This entry lists 6 crystals of three elements together with their minimum direct gap and effective electron mass, which I obtained from LDA (VWN) calculations in FLEUR. Before these calculations I relaxed the structures with HSE06. Unlike the other columns, the mean atomic mass needs no calculation, since the formula fixes it.

| crystal | mean atomic mass (u) | minimum direct gap (eV) | electron mass (mₑ) |
|---|---|---|---|
| YInS2 (R3m) | 67.0 | 1.883 | 0.489 |
| CaSiO3 (cubic perovskite) | 23.2 | 4.981 | 0.395 |
| KTaO3 (cubic perovskite) | 53.6 | 2.687 | 0.383 |
| TaAgO3 (cubic perovskite) | 67.4 | 2.141 | 0.322 |
| SrSnO3 (cubic perovskite) | 50.9 | 2.132 | 0.198 |
| Bi2SeO2 (I4/mmm) | 105.8 | 1.361 | 0.162 |

Crystals with a higher mean atomic mass mostly have a smaller minimum direct gap, though not without exceptions. An exception I find is KTaO3, whose mean atomic mass (53.6 u) is higher than that of SrSnO3 (50.9 u) while its minimum direct gap (2.687 eV) is larger than that of SrSnO3 (2.132 eV). CaSiO3 has the largest minimum direct gap in the table, 4.981 eV, and Bi2SeO2 the smallest, 1.361 eV.